Crystals of space group P4/mmm that contain sulfur: calculated volume per atom and density

The table lists the volume per atom and density of 8 crystals of space group P4/mmm that contain sulfur, which we calculate with PBEsol in ABINIT. We take the mean atomic mass from the formula, not from the calculations.

\begin{tabular}{lrrr}
\hline
crystal & mean atomic mass (u) & volume per atom (Å³) & density (g/cm³) \\
\hline
Pb2SeS & 131.36 & 27.130 & 8.040 \\
SnPb3S4 & 108.57 & 25.232 & 7.145 \\
Ga2TeS & 74.78 & 21.237 & 5.847 \\
SeS & 55.52 & 19.114 & 4.823 \\
SrZrSO2 & 48.58 & 17.464 & 4.619 \\
LiSbS2 & 48.21 & 19.486 & 4.108 \\
NbSF2 & 40.74 & 19.218 & 3.520 \\
Li4SO & 12.64 & 11.406 & 1.840 \\
\hline
\end{tabular}

The volume per atom ranges from 11.406 Å³ for Li4SO to 27.130 Å³ for Pb2SeS. Crystals with a larger volume per atom mostly have a higher density as well. LiSbS2 and SeS go against this tendency: LiSbS2 has the larger volume per atom (19.486 Å³ against 19.114 Å³), yet its density is lower, 4.108 g/cm³ against 4.823 g/cm³. The density in g/cm³ is 1.6605 times the mean atomic mass in u divided by the volume per atom in Å³.